Logged here are 18 crystals of two elements with their elastic constant C13, bulk modulus and shear modulus, computed at the PET-OMAD-S level using UPET. Unlike the other columns, the mean atomic mass is not a computed quantity but follows from the formula.

```
crystal            mean atomic mass (u)  C13 (GPa)  bulk modulus (GPa)  shear modulus (GPa)
NaGe2 (CdI2 type)                  56.1      16.30                  32                15.37
SrIn2 (P6/mmm)                    105.8      26.62                  28                16.14
SrAl4 (I4/mmm)                     39.1      33.88                  52                13.40
ScBe5 (P6/mmm)                     15.0      39.50                 102                97.07
Si2Ge (P-3m1)                      42.9      41.08                  80                47.03
Zr5Hf (P6/mmm)                    105.8      42.51                  89                37.06
PbBi (P4/mmm)                     208.1      46.42                  50                 9.35
YCu (CsCl type)                    76.2      47.94                  72                33.67
ZrCd3 (I4/mmm)                    107.1      74.54                  82                29.87
TiCu (P4/nmm)                      55.7      97.95                 133                62.07
NbAs (I4_1md)                      83.9     110.99                 155                74.95
Si3N4 (P31c)                       20.0     122.62                 218               121.92
Ta2Co (I4/mcm)                    140.3     145.79                 207                70.17
NbP (NiAs type)                    61.9     149.33                 179               104.25
HfPt2 (I4/mmm)                    189.6     158.56                 203                57.85
Nb2W3 (I4/mmm)                    147.5     164.06                 228                82.46
Ta8W (I4/mmm)                     181.3     165.50                 183                30.16
Rh5Mo (P-62m)                     101.8     207.83                 300               133.85
```

By and large, the elastic constant C13 rises with the bulk modulus. Crystals whose bulk modulus is higher tend to have an elastic constant C13 that is higher. ScBe5 goes against this: its bulk modulus is higher than that of YCu (102 GPa against 72 GPa), yet its elastic constant C13 is lower (39.50 GPa against 47.94 GPa). Si3N4 and Ta8W also break the pattern. Although Si3N4 has a higher bulk modulus than Ta8W (218 GPa and 183 GPa respectively), its elastic constant C13 is lower: 122.62 GPa, compared with 165.50 GPa.